# A table of ionisation energy, electron affinity and band gap for films that contain sulfur

Below are the ionisation energy, electron affinity and band gap of 12 films that contain sulfur, obtained from PBE calculations in SIESTA 5.4.2.

\begin{tabular}{lrrrrr}
\hline
crystal & crystal structure & film & ionisation energy (eV) & electron affinity (eV) & band gap (eV) \\
\hline
Be3CdTe2S2(11-20) & R3m & 3.9 Å & 5.945 & 3.1 & 2.8 \\
Cd5Se2S3(11-20) & R3m & 4.3 Å & 5.825 & 3.6 & 2.3 \\
Na4SnS4(001) & P-42\_1c & 14.0 Å & 5.709 & 3.7 & 2.1 \\
GaCuS2(110) & I-42d & 5.7 Å & 5.549 & 4.4 & 1.1 \\
InCuSeS(11-20) & R3m & 4.0 Å & 5.476 & 3.9 & 1.5 \\
LiCuS(11-20) & P6\_3/mmc & 5.8 Å & 5.358 & 3.3 & 2.0 \\
MgZn3Te2S2(11-20) & P3m1 & 10.4 Å & 5.280 & 3.4 & 1.9 \\
Cd7Te2S5(110) & – & 15 Å, Te at the surface & 4.988 & 4.1 & 0.9 \\
Pb3TeSeS(010) & Imm2 & 12.6 Å & 4.570 & 3.4 & 1.2 \\
K2S3(100) & Cmc2\_1 & 7.3 Å & 4.244 & 2.6 & 1.7 \\
SnPb2S3(110) & I4/mmm & 8.9 Å & 4.229 & 3.5 & 0.8 \\
La4S3N2(100) & Pnnm & 13.6 Å & 2.741 & 2.0 & 0.7 \\
\hline
\end{tabular}

Crystals with a larger band gap tend to have a higher ionisation energy as well. The trend does not hold for MgZn3Te2S2(11-20) relative to GaCuS2(110). The band gap is larger for MgZn3Te2S2(11-20) (1.9 eV) than for GaCuS2(110) (1.1 eV), while the ionisation energy is lower for MgZn3Te2S2(11-20) (5.280 eV) than for GaCuS2(110) (5.549 eV). The band gap ranges from 0.7 eV for La4S3N2(100) to 2.8 eV for Be3CdTe2S2(11-20).